Surface energy and mean nearest-neighbour distance for a set of films that contain lithium

Please find below the surface energy and mean nearest-neighbour distance of 12 films that contain lithium, which I calculated with PBEsol in GPAW.

```
crystal,crystal structure,film,surface energy (J/m²),mean nearest-neighbour distance (Å)
NaLiCl2(110),P4/mmm,5.4 Å,0.1,2.5395
LiInTe2(11-20),P3m1,9.0 Å,0.2,2.7002
Li4PCl(11-20),R-3m,10.5 Å,0.4,2.3996
LiIn(110),CsCl type,14.2 Å,0.5,2.9409
LiGaS2(010),Pna2_1,3.9 Å,0.5,2.2363
Li2S(11-20),P6_3/mmc,5.8 Å,0.5,2.3142
LiPb(110),CsCl type,7.4 Å,0.6,3.0370
CaLiGaAs2(11-20),P3m1,8.3 Å,0.6,2.5377
LiGaGe(11-20),P6_3mc,6.3 Å,0.8,2.6021
Cs2LiVS4(100),Fddd,7.3 Å,0.8,2.4658
LiAl3(111),Cu3Au type,6.9 Å,0.9,2.8097
LiBeCuIr(110),F-43m,7.8 Å,1.5,2.3324
```

Across these crystals, the mean nearest-neighbour distance and the surface energy vary without any clear relation to each other. Although the mean nearest-neighbour distance of Li2S(11-20) and that of LiBeCuIr(110) are almost equal, at 2.3142 Å and 2.3324 Å, their surface energy differs clearly: 0.5 J/m² against 1.5 J/m². In the table, LiBeCuIr(110) has the highest surface energy and NaLiCl2(110) the lowest surface energy, with values of 1.5 J/m² and 0.1 J/m² respectively.